Calculated values of band gap and surface energy for films with (100) faces

The band gap and surface energy shown in the table for 13 films with (100) faces are not measured but computed, using r2SCAN as implemented in the unnamed code.

<table>
<tr><th>crystal</th><th>crystal structure</th><th>film</th><th>band gap (eV)</th><th>surface energy (J/m²)</th></tr>
<tr><td>Zn2GeSnAs4(100)</td><td>I-4</td><td>5.7 Å</td><td>0.240</td><td>0.8</td></tr>
<tr><td>V2O5(100)</td><td>Pmmn</td><td>7.1 Å</td><td>2.326</td><td>0.5</td></tr>
<tr><td>TiO2(100)</td><td>Pbcn</td><td>6.8 Å</td><td>2.973</td><td>1.4</td></tr>
<tr><td>SrCu2O3(100)</td><td>Cmmm</td><td>7.8 Å</td><td>0.148</td><td>1.0</td></tr>
<tr><td>Ag2HgGeSe4(100)</td><td>I-42m</td><td>5.9 Å</td><td>1.406</td><td>0.4</td></tr>
<tr><td>Pt3W(100)</td><td>I4/mmm</td><td>7.8 Å</td><td>0.000</td><td>2.4</td></tr>
<tr><td>WMoSi4(100)</td><td>Cmmm</td><td>4.6 Å</td><td>0.000</td><td>2.3</td></tr>
<tr><td>TaNb3S8(100)</td><td>Cmmm</td><td>12.7 Å</td><td>0.000</td><td>0.4</td></tr>
<tr><td>Zn4TeSe2S(100)</td><td>I-42m</td><td>8.5 Å</td><td>0.866</td><td>0.9</td></tr>
<tr><td>In2Ag(100)</td><td>I4/mcm</td><td>13.6 Å</td><td>0.000</td><td>0.7</td></tr>
<tr><td>HfO2(100)</td><td>Pca2_1</td><td>13.2 Å</td><td>4.667</td><td>1.6</td></tr>
<tr><td>BeAg2SnSe4(100)</td><td>I-4</td><td>14.7 Å</td><td>0.000</td><td>0.8</td></tr>
<tr><td>NiPdGe2(100)</td><td>Pmn2_1</td><td>14.3 Å</td><td>0.000</td><td>1.4</td></tr>
</table>

Knowing the band gap of a crystal in this table tells us little about its surface energy, since the two are not related in any evident way. Grouping the table in two, the 4 crystals that contain oxygen reach a mean band gap of 2.528 eV, and the other crystals one of 0.279 eV.